Calculations with SCAN in VASP supply the Fermi velocity and density of states near the Fermi level of 15 crystals that contain titanium, which the following table sets side by side. A prior relaxation with PBEsol fixes the crystal structures used here. Unlike the other columns, the mean atomic mass needs no calculation beyond the formula itself.

```
crystal            mean Fermi velocity (×10⁵ m/s)  mean atomic mass (u)  DOS within 0.2 eV of the Fermi level (states/eV per atom)
TiAlCo2 (P4/mmm)                             2.81                    48                                                      0.710
ZrTiN2 (P4/mmm)                              7.67                    42                                                      0.396
TiTaSi2 (Pmm2)                               5.37                    71                                                      0.496
TiCu (P4/nmm)                                3.88                    56                                                      0.557
TiSi (Cmmm)                                  5.02                    38                                                      0.508
TiAg (P4/nmm)                                4.71                    78                                                      0.381
Ti2C (R-3m)                                  3.06                    36                                                      0.610
LiTiPt2 (Heusler)                            5.71                   111                                                      0.559
TiZnPd2 (P4/mmm)                             3.36                    82                                                      0.717
TiCuW2 (R3m)                                 2.98                   120                                                      1.024
TiN (rock salt)                              7.47                    31                                                      0.396
TiRh (WC type)                               2.75                    75                                                      1.365
TiTaC2 (P4/mmm)                              7.44                    63                                                      0.278
TiPtSi2 (Pmmm)                               4.89                    75                                                      0.510
Ti2ZnPt (P4/mmm)                             3.15                    89                                                      0.898
```

Sort the crystals by density of states near the Fermi level, and their Fermi velocities mostly run the other way. With a density of states near the Fermi level of 0.559 states/eV per atom, LiTiPt2 outranks TiAg at 0.381 states/eV per atom. Its Fermi velocity, however, comes out higher: 5.71 ×10⁵ m/s for LiTiPt2 against 4.71 ×10⁵ m/s for TiAg. No crystal here has a density of states near the Fermi level above that of TiRh, 1.365 states/eV per atom, and none falls below that of TiTaC2, 0.278 states/eV per atom.